## Worked example: substitution energy, distance to the site's neighbours and maximum gap near the Fermi level of oxygen-doped crystals that contain nitrogen

Here we look at 12 oxygen-doped crystals that contain nitrogen. Their substitution energy, distance to the site's neighbours and maximum gap near the Fermi level were calculated with PBEsol, using the unnamed plane-wave code, and are collected in the table.

\begin{tabular}{lrrrrr}
\hline
crystal & crystal structure & defect & substitution energy (eV) & mean distance to neighbours (Å) & max. gap near the Fermi level (eV) \\
\hline
Hf3Ge3N8 & Imm2 & O-doped, cell of 28 atoms & -2.44 & 2.13 & 0.70 \\
BC2N & P222\_1 & O-doped, −0.8\% biaxial strain in the (010) plane, cell of 32 atoms & 1.28 & 1.71 & 0.76 \\
Sc4InN5 & C2/m & O-doped, cell of 30 atoms & -2.72 & 2.29 & 0.85 \\
HfGe2N4 & Cc & O-doped, cell of 28 atoms & -1.10 & 2.07 & 0.85 \\
YAl3In2N6 & P3m1 & O-doped, cell of 48 atoms & -2.56 & 2.27 & 0.94 \\
Sc3Ga2InN6 & P3m1 & O-doped, cell of 48 atoms & -2.61 & 2.25 & 1.02 \\
Ca3LiMgB3N6 & R-3m & O-doped, cell of 28 atoms & -1.52 & 1.35 & 1.21 \\
CdSiN2 & Pna2\_1 & O-doped, cell of 32 atoms & -1.29 & 1.75 & 1.35 \\
Sc2GaIn2N5 & Cm & O-doped, cell of 30 atoms & -1.80 & 2.32 & 1.53 \\
Ge3N4 & Fd-3m & O-doped, cell of 28 atoms & -1.21 & 2.06 & 1.65 \\
ScAl2GaN4 & Pm & O-doped, +3\% biaxial strain in the (010) plane, cell of 32 atoms & -0.83 & 2.08 & 2.48 \\
ScAlN2 & P3m1 & O-doped, cell of 36 atoms & -1.76 & 2.00 & 3.14 \\
\hline
\end{tabular}

Crystals with a higher substitution energy mostly have a smaller distance to the site's neighbours. Check O-doped ScAl2GaN4 and O-doped Ca3LiMgB3N6 for yourself. O-doped ScAl2GaN4 has the higher substitution energy (-0.83 eV, against -1.52 eV for O-doped Ca3LiMgB3N6), yet its distance to the site's neighbours (2.08 Å) is larger than that of O-doped Ca3LiMgB3N6 (1.35 Å). If we separate the 4 crystals that contain indium from the rest, the mean distance to the site's neighbours is 2.28 Å for the first group and 1.89 Å for the second. The distance to the site's neighbours ranges from 1.35 Å for O-doped Ca3LiMgB3N6 up to 2.32 Å for O-doped Sc2GaIn2N5. We consider neutral defects only, with energies given for atoms exchanged with the pure elements.